For 11 crystals of three elements, we calculated the mean nearest-neighbour distance and density. The calculations used PET-OMAD-S and were carried out in UPET. The mean atomic mass needs no simulation. Each formula determines it.

```
crystal    structure  mean nearest-neighbour distance (Å)  mean atomic mass (u)  density (g/cm³)
Sr3CaF8        Pm-3m                                 2.42                    38              4.1
MgW2O6         P-31m                                 1.99                    54              8.1
Zr4WC5          R-3m                                 2.28                    61              8.4
MgZn2S3       Pmn2_1                                 2.34                    42              3.4
ZnWSe4          Pnc2                                 2.48                    94              7.6
AlAgTe2         P3m1                                 2.73                    98              6.2
TiVCo2          Pmm2                                 2.46                    54              7.5
Cd3Se2S         Immm                                 2.75                    88              6.8
Ca3Zn4Sb4       Immm                                 2.84                    79              5.5
ZrHfS4          R-3m                                 2.54                    66              6.0
CaZnCd          Ima2                                 2.82                    73              5.3
```

There is a clear tendency here. The mean nearest-neighbour distance is usually larger when the mean atomic mass is higher. The tendency does not hold for ZnWSe4 and CaZnCd. Of the two, ZnWSe4 has the higher mean atomic mass, at 94 u compared with 73 u. But its mean nearest-neighbour distance of 2.48 Å is smaller than the 2.82 Å of CaZnCd. Ca3Zn4Sb4 has the largest mean nearest-neighbour distance in the table. The smallest belongs to MgW2O6.